## Comparing point defects in crystals that contain molybdenum by substitution energy, distance to the site's neighbours, density of states near the Fermi level and change in volume per atom

The table below lists the substitution energy, distance to the site's neighbours, density of states near the Fermi level and change in volume per atom of 8 point defects in crystals that contain molybdenum, all calculated with rev-vdW-DF2 in VASP.

```
crystal    crystal structure                      defect  substitution energy (eV)  mean distance to neighbours (Å)  DOS within 0.4 eV of the Fermi level (states/eV per atom)  change in volume (%)
TaMoSe2S2              P-6m2   P-doped, cell of 24 atoms                     2.109                            2.467                                                      0.447                  −0.2
MoSnSe4                P-6m2  As-doped, cell of 24 atoms                     0.958                            2.603                                                      0.348                  −1.9
VMoS4                  P-6m2  Fe-doped, cell of 24 atoms                     1.051                            2.294                                                      0.186                  −1.4
NbMoTeSe3               P3m1  Fe-doped, cell of 24 atoms                     1.007                            2.553                                                      0.285                  −1.6
MoPI                  P6_3mc   S-doped, cell of 24 atoms                    −1.589                            2.419                                                      0.263                  −1.6
NbWMo2Se8              P-6m2  Bi-doped, cell of 36 atoms                     2.416                            2.892                                                      0.388                   1.3
ReW2MoSe8               Pmm2  As-doped, cell of 24 atoms                     1.102                            2.561                                                      0.348                  −1.8
TaReMo2S8               Pmm2   N-doped, cell of 24 atoms                     1.361                            2.009                                                      0.421                  −0.7
```

Looking down the column, P-doped TaMoSe2S2 has the highest density of states near the Fermi level in the table (0.447 states/eV per atom), while Fe-doped VMoS4 has the lowest (0.186 states/eV per atom). As a general pattern, the substitution energy tends to be higher where the density of states near the Fermi level is higher. Some crystals may not follow it. Not every pair follows it. Compare As-doped MoSnSe4 and Fe-doped VMoS4: the density of states near the Fermi level of As-doped MoSnSe4 is 0.348 states/eV per atom, that of Fe-doped VMoS4 is 0.186 states/eV per atom, but for the substitution energy we find 0.958 eV for As-doped MoSnSe4 and 1.051 eV for Fe-doped VMoS4, so the substitution energy of As-doped MoSnSe4 is lower.

The defects are neutral, and their energies are for atoms exchanged with the pure elements.